### Crystals of space group P6_3mc: calculated band gap and effective electron mass

We calculated the band gap and effective electron mass of 9 crystals of space group P6_3mc with PBEsol in ABINIT 10.8.3. The table gives the values. The mean atomic mass was derived from the formula of each crystal rather than calculated.

| crystal | band gap (eV) | electron mass (mₑ) | mean atomic mass (u) |
|---|---|---|---|
| MgS | 3.321 | 0.25 | 28.18 |
| AlGa2N3 | 2.488 | 0.21 | 34.74 |
| ZnS | 2.095 | 0.17 | 48.72 |
| AlGa2P3 | 1.314 | 0.33 | 43.23 |
| ZnSe | 1.265 | 0.09 | 72.18 |
| HfSiC2 | 0.969 | 0.50 | 57.65 |
| ZrSiC2 | 0.788 | 0.45 | 35.83 |
| AlGa2As3 | 0.701 | 0.05 | 65.20 |
| TaAlC2 | 0.639 | 0.44 | 57.99 |

On the whole, the mean atomic mass was lower where the band gap was larger, although the tendency was not strict. The tendency did not hold for ZnS and ZrSiC2. Although the band gap of ZnS was larger (2.095 eV, compared with 0.788 eV), its mean atomic mass came out higher (48.72 u, compared with 35.83 u). We compared the 3 crystals that contain carbon with the rest: their mean band gap was 0.799 eV, compared with 1.864 eV for the others. For AlGa2N3 2.488 eV, AlGa2P3 1.314 eV, AlGa2As3 0.701 eV, which differed only in one element taken from further down the same group, the band gap fell at each step. The band gap ranged from 0.639 eV for TaAlC2 to 3.321 eV for MgS, so these two crystals had the smallest and the largest band gap in the set.